Using UPET 0.3.1 at the PET-OMat-S level, we calculated the mean nearest-neighbour distance, density and formation energy of 8 crystals that contain calcium. The results are tabulated below.

```json
[
  {"crystal": "CaNi2P2", "structure": "I4/mmm", "mean nearest-neighbour distance (Å)": 2.4273, "density (g/cm³)": 5.1, "formation energy (eV/atom)": -0.866},
  {"crystal": "Ca2GaSn", "structure": "Amm2", "mean nearest-neighbour distance (Å)": 3.0121, "density (g/cm³)": 3.9, "formation energy (eV/atom)": -0.576},
  {"crystal": "CaTiN2", "structure": "P3m1", "mean nearest-neighbour distance (Å)": 2.1517, "density (g/cm³)": 3.7, "formation energy (eV/atom)": -1.188},
  {"crystal": "Ca2Si2As3Br3", "structure": "Cm", "mean nearest-neighbour distance (Å)": 2.5706, "density (g/cm³)": 3.5, "formation energy (eV/atom)": -0.691},
  {"crystal": "CaGeP2", "structure": "P3m1", "mean nearest-neighbour distance (Å)": 2.4233, "density (g/cm³)": 2.7, "formation energy (eV/atom)": -0.240},
  {"crystal": "CaS3", "structure": "Pmm2", "mean nearest-neighbour distance (Å)": 2.5003, "density (g/cm³)": 2.6, "formation energy (eV/atom)": -0.814},
  {"crystal": "CaAl2Si2", "structure": "P-3m1", "mean nearest-neighbour distance (Å)": 2.6261, "density (g/cm³)": 2.3, "formation energy (eV/atom)": -0.290},
  {"crystal": "CaLi2", "structure": "cubic Laves", "mean nearest-neighbour distance (Å)": 3.2629, "density (g/cm³)": 1.1, "formation energy (eV/atom)": -0.013}
]
```

CaLi2 tops the table for formation energy with -0.013 eV/atom, while CaTiN2 comes last with -1.188 eV/atom. As a rule, though not in every case, the density is lower where the formation energy is higher. For Ca2GaSn and CaS3 the pattern is reversed: Ca2GaSn has the higher formation energy (-0.576 eV/atom vs -0.814 eV/atom) but the higher density (3.9 g/cm³ vs 2.6 g/cm³).